## Calculated volume per atom, formation energy, density and density of states near the Fermi level of crystals of space group P6_3/mmc

Using VASP 6.6.1 with MS-B86bl, we calculated the volume per atom, formation energy, density and density of states near the Fermi level of 6 crystals of space group P6_3/mmc. Here are the numbers.

```
crystal,volume per atom (Å³),formation energy (eV/atom),density (g/cm³),DOS within 0.2 eV of the Fermi level (states/eV per atom)
Al3Co,14.0,-0.38,4.15,0.21
TiN,11.3,-1.51,4.55,0.49
Al3Rh,15.4,-0.67,4.96,0.21
ZrP,18.7,-1.43,5.43,0.28
Al3Pt,16.0,-0.55,7.18,0.44
HfP,17.9,-1.30,9.74,0.25
```

The volume per atom is largest for ZrP (18.7 Å³) and smallest for TiN (11.3 Å³). Crystals with a higher density tend to have a larger volume per atom as well, though not in every case. One exception is TiN compared with Al3Co: TiN has the higher density of the two (4.55 g/cm³ against 4.15 g/cm³), yet its volume per atom is smaller (11.3 Å³ against 14.0 Å³). Mean atomic mass over volume per atom gives the density directly. In units of u and Å³, a factor of 1.6605 turns this into g/cm³.